# Band gaps across crystals of space group Imm2 that contain nitrogen

Here are 6 crystals of space group Imm2 that contain nitrogen. We calculated their band gaps with LDA, using CP2K. Structures first, then these numbers. The structures were relaxed with PBEsol. Everything is calculated except the mean atomic mass. That one you read off the formula.

```
crystal,band gap (eV),mean atomic mass (u)
AlGaInN3,1.03,42
Ti2Mo2CN3,0.00,43
GaIn2AsN2,0.00,67
ScAlInN3,1.79,38
Zr2Ti2VN5,0.00,40
YAlGaN3,1.50,38
```

Now group them. Crystals that contain aluminium: 3 of them, mean band gap 1.44 eV. All the others: mean band gap 0.00 eV. Put the band gap next to the mean atomic mass. Mostly, when one goes up, the other goes down. But look at AlGaInN3 and Zr2Ti2VN5. AlGaInN3 has the larger band gap, 1.03 eV against 0.00 eV. Yet its mean atomic mass is higher: 42 u against 40 u.